Mean nearest-neighbour distance and density for a set of crystals that contain rhenium

This table contains mean nearest-neighbour distance and density of 9 crystals that contain rhenium. The values come from PET-OMAD-S calculations run in UPET. Mean atomic mass is given for reference and is fixed by the formula of each crystal. Whether each of these crystals can actually be made is not established by calculations of this kind, and some are known only on paper.

```
crystal,structure,mean nearest-neighbour distance (Å),density (g/cm³),mean atomic mass (u)
ReMo2TeO12,I4mm,1.82,4.98,43.6
Al6Re,Cmcm,2.57,5.15,49.7
ReW3O12,Im-3m,1.88,7.07,58.1
ReWTeSe9,P3m1,2.48,6.53,100.7
Y2Re4SiGeC2,Amm2,2.20,11.20,104.7
TiNb2Re,P2/m,2.70,10.76,105.0
Zr2V2ReW,C2/m,2.75,10.77,109.1
ZnAlRe2Mo2,Cm,2.62,12.53,109.4
VRe4,Fmmm,2.60,18.46,159.2
```

Mean atomic mass and density tend to move together here. Crystals with a higher mean atomic mass mostly show a higher density. ReWTeSe9 and ReW3O12 do not follow this tendency. ReWTeSe9 has the higher mean atomic mass (100.7 u against 58.1 u), but its density is lower (6.53 g/cm³ against 7.07 g/cm³). The lower density of ReWTeSe9 compared with ReW3O12 comes from the volume per atom alone. It is 25.600 Å³ in ReWTeSe9 and 13.641 Å³ in ReW3O12, which more than compensates for the heavier atoms of ReWTeSe9.